The table lists the distance to the site's neighbours and substitution energy of 10 point defects in crystals that contain oxygen, calculated with SevenNet-0 in SevenNet.

| crystal | crystal structure | defect | mean distance to neighbours (Å) | substitution energy (eV) |
|---|---|---|---|---|
| Ta2Pb2O7 | Fd-3m | N-doped, cell of 44 atoms | 2.312 | 4.01 |
| ZrHf3O8 | Pmm2 | Si-doped, cell of 24 atoms | 1.692 | 2.85 |
| BaZrO3 | I4/mcm | F-doped, cell of 30 atoms | 2.315 | -0.13 |
| YNbSi2O8 | I-4 | F-doped, cell of 24 atoms | 2.015 | -0.53 |
| ZrHfO4 | P-4m2 | F-doped, cell of 24 atoms | 2.154 | 0.74 |
| InCu3O2 | R-3m | N-doped, cell of 24 atoms | 1.854 | 2.75 |
| TaNb3O8 | Cmmm | Cl-doped, cell of 24 atoms | 2.546 | 2.43 |
| MgZn6CdO8 | Cm | N-doped, cell of 32 atoms | 2.005 | 4.26 |
| ScAlO3 | R32 | Si-doped, cell of 40 atoms | 1.848 | 1.90 |
| Zr3HfO8 | I-42m | Nb-doped, cell of 24 atoms | 1.979 | 2.96 |

No clear relation between the distance to the site's neighbours and the substitution energy was found in this table. The highest substitution energy in the set belonged to N-doped MgZn6CdO8, at 4.26 eV, while F-doped YNbSi2O8 had the lowest substitution energy, at -0.53 eV. A similar distance to the site's neighbours did not imply a similar substitution energy: F-doped YNbSi2O8 (2.015 Å) and N-doped MgZn6CdO8 (2.005 Å) had values of substitution energy of -0.53 eV and 4.26 eV, respectively. Defect energies were calculated for neutral defects, with atoms exchanged with the pure elements.